**Results for crystals of space group R-3m: Fermi velocity, elastic constant C33, band gap and volume per atom**

Below are 17 crystals of space group R-3m with their Fermi velocity, elastic constant C33, band gap and volume per atom. All values come from r2SCAN calculations run in the unnamed plane-wave code.

| crystal | mean Fermi velocity (×10⁵ m/s) | C33 (GPa) | band gap (eV) | volume per atom (Å³) |
|---|---|---|---|---|
| ScInTe2 | 2.45 | 56 | 0.00 | 30.8 |
| Gd2C | 3.43 | 64 | 0.00 | 23.6 |
| InAgSe2 | 3.48 | 90 | 0.00 | 22.6 |
| In2SbP | 7.85 | 103 | 0.00 | 24.4 |
| SiSn | 4.49 | 129 | 0.00 | 27.1 |
| SrSi2 | 4.23 | 140 | 0.00 | 24.9 |
| Lu2C | 2.27 | 141 | 0.00 | 20.6 |
| TiTaSi2 | 4.39 | 174 | 0.00 | 16.6 |
| ZrMoSi2 | 3.70 | 179 | 0.00 | 17.4 |
| HfNbSi2 | 4.16 | 185 | 0.00 | 17.9 |
| ZrTaGe2 | 4.73 | 189 | 0.00 | 19.1 |
| AuPt | 7.07 | 276 | 0.00 | 16.3 |
| Ti2AsC | 3.57 | 283 | 0.00 | 13.4 |
| ZrAlC2 | 4.52 | 323 | 0.00 | 11.5 |
| HfNbB2 | 6.87 | 328 | 0.00 | 13.1 |
| AlPd | 10.12 | 333 | 0.00 | 14.6 |
| Ti2CO | 4.72 | 425 | 0.00 | 10.0 |

- Sorting by elastic constant C33 roughly reverses the order by volume per atom: a higher elastic constant C33 mostly goes with a smaller volume per atom.
- SiSn goes against this tendency. Its elastic constant C33 is higher than that of Gd2C (129 GPa against 64 GPa), yet its volume per atom is larger (27.1 Å³ against 23.6 Å³).
- Ti2CO has the highest elastic constant C33, at 425 GPa. ScInTe2 has the lowest, at 56 GPa.